Table of band gap, mean nearest-neighbour distance and density for crystals that contain potassium

Below are calculated values of band gap, mean nearest-neighbour distance and density for 12 crystals that contain potassium. The calculations used WC in GPAW. The mean atomic mass needs no calculation. The formula fixes it.

```
crystal   structure  mean atomic mass (u)  band gap (eV)  mean nearest-neighbour distance (Å)  density (g/cm³)
KMgSb        P4/nmm                  61.7           1.35                                 3.14            3.287
KSnSb        P6_3mc                  93.2           0.29                                 3.10            4.342
KNaSe          Pnma                  47.0           2.08                                 3.04            2.830
KMgAs        P4/nmm                  46.1           1.21                                 2.96            2.896
K3BrO         Pm-3m                  42.6           0.99                                 2.80            2.556
KInSe2        P-4m2                  78.0           0.81                                 2.74            3.788
K2PdBr4      P4/mmm                  72.0           1.17                                 2.71            3.575
K2PtSi2       P-3m1                  65.9           0.00                                 2.64            2.982
KLaSn2O6     P4/mmm                  51.1           1.54                                 2.18            6.372
KNbO3          Amm2                  36.0           2.08                                 2.06            4.662
KPH2SeO3         Cm                  24.9           3.87                                 1.54            2.756
KPH2SO3          Cm                  19.0           4.61                                 1.50            2.192
```

The largest band gap here is 4.61 eV, for KPH2SO3. The smallest is 0.00 eV, for K2PtSi2. Crystals with a higher mean atomic mass mostly have a smaller band gap. The tendency has exceptions. KMgSb has a higher mean atomic mass than K3BrO, at 61.7 u against 42.6 u. Yet its band gap is larger, at 1.35 eV against 0.99 eV. KInSe2 too goes against the tendency when set beside K2PtSi2. It has the higher mean atomic mass of the two, 78.0 u compared with 65.9 u for K2PtSi2. Its band gap, 0.81 eV, is larger than the 0.00 eV found for K2PtSi2. Averaged over the 5 crystals that contain oxygen, the band gap is 2.62 eV. Averaged over all others, it is 0.99 eV.